We calculated the isotopically pure lattice thermal conductivity at 300 K, mean nearest-neighbour distance and density of 8 crystals that contain phosphorus with PET-OMat-S, using UPET, and the results are listed below. The mean atomic mass column is not computed by the method. It is fixed by the formula of each crystal.

| crystal | structure | lattice thermal conductivity at 300 K, single isotopes (W/(m K)) | mean nearest-neighbour distance (Å) | density (g/cm³) | mean atomic mass (u) |
|---|---|---|---|---|---|
| In2BP3 | I-4m2 | 10 | 2.3250 | 4.460 | 55.6 |
| Al2GaAs2P | P3m1 | 30 | 2.4337 | 3.718 | 50.8 |
| In6SbP5 | P3m1 | 9 | 2.6015 | 4.777 | 80.5 |
| AlBP2 | P-4m2 | 90 | 2.1260 | 2.581 | 24.9 |
| In6Sb5P | Pmm2 | 7 | 2.7776 | 5.302 | 110.7 |
| GaIn3P4 | P3m1 | 35 | 2.5046 | 4.457 | 67.3 |
| Ga3InAs2P2 | P3m1 | 13 | 2.4514 | 4.694 | 67.0 |
| LiPN2 | I-42d | 35 | 1.7631 | 2.888 | 16.5 |

The largest mean nearest-neighbour distance in the table belongs to In6Sb5P (2.7776 Å). The smallest mean nearest-neighbour distance belongs to LiPN2 (1.7631 Å). On the whole, a higher mean atomic mass goes with a larger mean nearest-neighbour distance in this table. Expect some exceptions. Compare In2BP3 with Al2GaAs2P: In2BP3 has a higher mean atomic mass (55.6 u versus 50.8 u), and still its mean nearest-neighbour distance of 2.3250 Å is smaller than the 2.4337 Å of Al2GaAs2P.